# Data on crystals that contain silicon: formation energy and density

Calculated with r2SCAN in VASP 6.6.1, the formation energy and density of 15 crystals that contain silicon are set out below. The mean atomic mass is not a calculated result but follows from the formula.

| crystal | structure | formation energy (eV/atom) | mean atomic mass (u) | density (g/cm³) |
|---|---|---|---|---|
| AuSi4 | Ccce | 0.396 | 62 | 6.32 |
| Si4GeSn3 | R3 | 0.318 | 68 | 4.82 |
| Si3C2 | C2/m | 0.316 | 22 | 2.96 |
| SiGe7 | R3 | 0.186 | 67 | 5.45 |
| TaSi | I-4m2 | 0.170 | 105 | 10.38 |
| Si5Ge6Pb | P3m1 | 0.125 | 65 | 4.77 |
| NiPtSi4 | R-3m | −0.352 | 61 | 6.95 |
| Ru4SiGe3 | R3 | −0.357 | 81 | 9.63 |
| NiIr2RuSi8 | Cmmm | −0.423 | 64 | 7.28 |
| Si3Sn3N8 | Pm | −0.447 | 39 | 4.94 |
| ZrSi | Cmmm | −0.562 | 60 | 5.42 |
| Cd4SiSnO8 | F-43m | −1.691 | 52 | 6.65 |
| CdSi2SnO6 | C2/c | −2.329 | 38 | 4.95 |
| TiSiO4 | Cc | −3.125 | 23 | 1.89 |
| LaYSi2O7 | C2 | −3.522 | 36 | 4.35 |

Of the crystals listed, TaSi has the highest density (10.38 g/cm³) and TiSiO4 the lowest density (1.89 g/cm³). Crystals with a higher mean atomic mass tend to have a higher density as well. One departure from the tendency involves Si4GeSn3 and Cd4SiSnO8. Although Si4GeSn3 has the higher mean atomic mass of the two, at 68 u against 52 u, its density of 4.82 g/cm³ is lower than the 6.65 g/cm³ of Cd4SiSnO8. With a volume per atom of 23.3 Å³ against 12.9 Å³ for Cd4SiSnO8, Si4GeSn3 ends up the less dense of the pair despite its heavier atoms. Because density is mean atomic mass divided by volume per atom, the extra room accounts for this entirely. Not all of the crystals considered here are necessarily obtainable in practice, as calculations of this kind cannot show that. Some are purely hypothetical.